## Crystals of space group R3m: band gap and c-axis phonon-limited hole mobility at 300 K

Set: 11 crystals of space group R3m. Quantities: band gap and c-axis phonon-limited hole mobility at 300 K. Source: r2SCAN calculations in VASP 6.6.1. Mobilities combine HSE06 bands (VASP) with GGA electron–phonon couplings (Quantum ESPRESSO).

| crystal | band gap (eV) | c-axis phonon-limited hole mobility at 300 K (cm²/(V s)) |
|---|---|---|
| SrSbH | 0.612 | 153.0 |
| BaSbH | 0.654 | 143.3 |
| AlCdSbSe | 0.883 | 61.8 |
| BaAsH | 0.958 | 70.1 |
| BaPH | 1.079 | 46.3 |
| SrPH | 1.126 | 57.0 |
| Al2GaInN4 | 1.434 | 0.1 |
| AlCdAsSe | 1.606 | 62.2 |
| ZnAlAsS | 1.814 | 33.0 |
| ZnAlAsSe | 2.003 | 53.7 |
| MgZnSe2 | 2.236 | 19.2 |

Of all entries, SrSbH shows the highest c-axis phonon-limited hole mobility at 300 K, 153.0 cm²/(V s). At the other end is Al2GaInN4, with 0.1 cm²/(V s). A higher c-axis phonon-limited hole mobility at 300 K usually goes with a smaller band gap in this table. Compare AlCdAsSe and BaPH. AlCdAsSe has the higher c-axis phonon-limited hole mobility at 300 K, 62.2 cm²/(V s) against 46.3 cm²/(V s). Its band gap, 1.606 eV, is still larger than the 1.079 eV of BaPH. BaPH 46.3 cm²/(V s), BaAsH 70.1 cm²/(V s), BaSbH 143.3 cm²/(V s). Here one element moves down its group, and the c-axis phonon-limited hole mobility at 300 K rises each time. AlCdSbSe and AlCdAsSe have nearly the same c-axis phonon-limited hole mobility at 300 K, 61.8 cm²/(V s) and 62.2 cm²/(V s). Their band gap differs clearly: 0.883 eV against 1.606 eV.